The table below lists the mean nearest-neighbour distance and c-axis phonon-limited resistivity at 300 K of 6 crystals of three elements. I calculated all values with PBEsol in the unnamed plane-wave code.

| crystal | structure | mean nearest-neighbour distance (Å) | c-axis phonon-limited resistivity at 300 K (μΩ cm) |
|---|---|---|---|
| Ti2AlCu | P4mm | 2.6439 | 68.4 |
| LaCu2Si2 | I4/mmm | 2.5505 | 11.6 |
| BaRh2P2 | I4/mmm | 2.5347 | 36.8 |
| Hf2PC | P-3m1 | 2.3915 | 96.2 |
| NiRuSi2 | P4mm | 2.3312 | 43.1 |
| HfTiC2 | P4/mmm | 2.2284 | 17.0 |

Among these crystals, the mean nearest-neighbour distance of Ti2AlCu is largest, at 2.6439 Å, while that of HfTiC2 is smallest, at 2.2284 Å. Knowing the mean nearest-neighbour distance of a crystal in this table tells me little about its c-axis phonon-limited resistivity at 300 K.